### Table of outward shift of the neighbours and maximum atomic spin moment for point defects in crystals that contain nitrogen

Calculations with PBE in Quantum ESPRESSO yield the outward shift of the neighbours and maximum atomic spin moment of 11 point defects in crystals that contain nitrogen, which the table collects.

| crystal | crystal structure | defect | mean outward shift of neighbours (Å) | max. spin moment of an atom (μB) |
|---|---|---|---|---|
| BN | I-4m2 | N vacancy, −2% biaxial strain in the (001) plane, cell of 31 atoms | -0.004 | 0.06 |
| GaAlN2 | P3m1 | Al vacancy, cell of 35 atoms | 0.242 | 0.48 |
| Ge3N4 | P6_3/m | Ge vacancy, cell of 27 atoms | 0.024 | 0.67 |
| AlBN2 | R3m | N vacancy (site 1 of 4), cell of 31 atoms | -0.040 | 0.04 |
| GaN | wurtzite | Ga vacancy, cell of 35 atoms | 0.198 | 0.48 |
| CrN | I4/mmm | Cr vacancy, cell of 31 atoms | 0.072 | 1.95 |
| ZnSiN2 | P3m1 | N vacancy (next to 1 Si), cell of 35 atoms | 0.025 | 0.09 |
| YScInN3 | Pmmm | Sc vacancy, cell of 23 atoms | 0.229 | 0.20 |
| Si3Ge3N8 | P-6 | N vacancy (next to 3 Si), cell of 27 atoms | -0.070 | 0.05 |
| Li16Nb2N8O | R-3 | Li vacancy (next to 6 Li and 4 N), cell of 26 atoms | -0.081 | 0.16 |
| Si3N4 | P6_3/m | N vacancy (site 2 of 2), cell of 27 atoms | -0.100 | 0.05 |

The largest maximum atomic spin moment in the table belongs to the Cr vacancy in CrN, the smallest maximum atomic spin moment to the N vacancy in AlBN2. As a tendency, the outward shift of the neighbours is larger in those crystals whose maximum atomic spin moment is larger.

The Ge vacancy in Ge3N4 and the Sc vacancy in YScInN3 go against this tendency: the Ge vacancy in Ge3N4 has the larger maximum atomic spin moment of the two (0.67 μB against 0.20 μB), yet its outward shift of the neighbours, 0.024 Å, is smaller than that of the Sc vacancy in YScInN3, 0.229 Å. The tendency also fails for the Cr vacancy in CrN and the Al vacancy in GaAlN2. Of the two, the Cr vacancy in CrN has the larger maximum atomic spin moment, at 1.95 μB against 0.48 μB, while its outward shift of the neighbours (0.072 Å) is smaller than that of the Al vacancy in GaAlN2 (0.242 Å).